Computed defect formation energy and maximum shift of a host atom for point defects in crystals that contain tellurium

Below are 9 point defects in crystals that contain tellurium. For each one the table gives the defect formation energy and maximum shift of a host atom, as calculated with optB88-vdW in CP2K.

```
crystal     crystal structure                                                defect  defect formation energy (eV)  max. shift of a host atom (Å)
BaTe                CsCl type                     Te interstitial, cell of 33 atoms                           4.0                          0.843
WMoTe4                  P-6m2                      W interstitial, cell of 25 atoms                           3.0                          1.539
Zr2HfNbTe8               C2/m            Te vacancy (site 2 of 4), cell of 23 atoms                           2.8                          0.573
BiSb3Te6                  R3m            Te vacancy (site 2 of 6), cell of 29 atoms                           1.6                          0.332
Sb4Te2Se3S                 Cm            Se vacancy (site 3 of 3), cell of 29 atoms                           1.5                          0.501
GeSb2Te4                 R-3m                          Ge vacancy, cell of 27 atoms                           0.7                          0.552
SnTe                rock salt                          Sn vacancy, cell of 31 atoms                           0.7                          0.049
HfSnTe4                  Imma  Te vacancy (next to 1 Hf and 2 Sn), cell of 23 atoms                           0.7                          0.454
Li3NbTe2S2               Cmm2                    S-on-Te antisite, cell of 32 atoms                          -1.2                          0.327
```

The table spans maximum shift of a host atom values from 0.049 Å for the Sn vacancy in SnTe up to 1.539 Å for the W interstitial in WMoTe4. Crystals with a higher defect formation energy tend to have a larger maximum shift of a host atom as well, though there are exceptions. Exceptions exist. Take the Te vacancy in BiSb3Te6: its defect formation energy, 1.6 eV, is higher than that of the Ge vacancy in GeSb2Te4, 0.7 eV. Yet its maximum shift of a host atom, 0.332 Å, is smaller than that of the Ge vacancy in GeSb2Te4, 0.552 Å.